## Calculated density and lattice parameter a for crystals of space group P-3m1 that contain copper

For this exercise we calculated the density and lattice parameter a of 8 crystals of space group P-3m1 that contain copper with HSE06, using the unnamed code, and collected the results in the table. The column with the mean atomic mass comes straight from the formula, not from the calculations.

| crystal | mean atomic mass (u) | density (g/cm³) | a (Å) |
|---|---|---|---|
| Al3Cu2 | 42 | 4.7 | 4.122 |
| CaCu2S2 | 46 | 4.4 | 3.934 |
| Sc3CoCu2 | 53 | 5.4 | 4.501 |
| CaCu2Se2 | 65 | 5.4 | 4.114 |
| Ga3Cu2 | 67 | 7.2 | 4.204 |
| CaCu2Te2 | 84 | 5.8 | 4.391 |
| In3Cu2 | 94 | 8.0 | 4.544 |
| Cu2Sn3 | 97 | 7.5 | 4.418 |

Crystals with a higher density mostly have a larger lattice parameter a as well, although this is a tendency rather than a strict rule. Compare Ga3Cu2 with Sc3CoCu2. Although Ga3Cu2 has the higher density of the two (7.2 g/cm³ against 5.4 g/cm³), its lattice parameter a of 4.204 Å is smaller than the 4.501 Å of Sc3CoCu2. Averaged over the 3 crystals that contain calcium, the lattice parameter a is 4.146 Å. For the remaining crystals the average is 4.358 Å. Along Al3Cu2 4.122 Å, Ga3Cu2 4.204 Å, In3Cu2 4.544 Å, where a single element is replaced by the next one down its group, the lattice parameter a increases steadily.